**Table of work function and mean nearest-neighbour distance for sheets that contain titanium**

The table below lists the work function and mean nearest-neighbour distance of 13 sheets that contain titanium, calculated with LDA in CP2K 2026.2.

| crystal | form | work function (eV) | mean nearest-neighbour distance (Å) |
|---|---|---|---|
| TiSnSe4 | 2 layers | 5.83 | 2.5568 |
| Ti2Te2SeS | single layer | 5.21 | 2.5299 |
| ZrTiSb2Br2 | single layer | 4.92 | 2.6678 |
| ZrTiBi2Br2 | single layer | 4.73 | 2.6984 |
| ZrTiTe2Se2 | single layer | 5.20 | 2.6322 |
| TiTe2 | 2 layers | 5.12 | 2.7278 |
| ZrTiTe4 | 2 layers | 5.14 | 2.7705 |
| ZrTiBr2 | parallel, Br over a hollow | 4.33 | 2.6524 |
| ZrTiSe4 | 3 layers | 5.54 | 2.5556 |
| TiSnS4 | 2 layers | 6.43 | 2.4300 |
| TiSeS | 2 layers | 5.67 | 2.4217 |
| ZrTiPTe2 | single layer | 5.24 | 2.6223 |
| Ti4SeS7 | single layer | 5.79 | 2.3848 |

In general, the larger the mean nearest-neighbour distance, the smaller the work function, although the trend is not strict. An exception: ZrTiTe4 has a larger mean nearest-neighbour distance than ZrTiBr2 (2.7705 Å and 2.6524 Å), but the work function of ZrTiTe4, 5.14 eV, is larger than that of ZrTiBr2, 4.33 eV. The mean nearest-neighbour distance is largest for ZrTiTe4 and smallest for Ti4SeS7, at 2.7705 Å and 2.3848 Å respectively.